The table below lists the maximum atomic spin moment and volume per atom of 9 crystals that contain silicon, all calculated with PBEsol in VASP.

| crystal | structure | max. spin moment of an atom (μB) | volume per atom (Å³) |
|---|---|---|---|
| CoSi | Pmmn | 0.37 | 10.883 |
| VNi2PtSi4 | Pm | 0.51 | 13.563 |
| CoNiSi | Amm2 | 0.65 | 10.893 |
| Zr3Mn8Si | P3m1 | 0.67 | 13.058 |
| V2NiIrSi2 | R3m | 0.70 | 14.372 |
| Co2ReSi | Heusler | 0.98 | 11.683 |
| NbFeCoSi | F-43m | 1.09 | 12.198 |
| GdPt2Si2 | I4/mmm | 6.79 | 16.926 |
| GdFe2Si2 | I4/mmm | 6.81 | 14.652 |

As a rule, a larger maximum atomic spin moment goes along with a larger volume per atom in this table, though it doesn't hold for every pair. A case that breaks the pattern is Co2ReSi. Its maximum atomic spin moment is larger than that of VNi2PtSi4 (0.98 μB vs. 0.51 μB), and still its volume per atom is smaller, 11.683 Å³ against 13.563 Å³ for VNi2PtSi4. The volume per atom ranges from 10.883 Å³ for CoSi up to 16.926 Å³ for GdPt2Si2. Averaged over the 4 crystals that contain cobalt, the volume per atom is 11.414 Å³, compared with 14.514 Å³ for the others.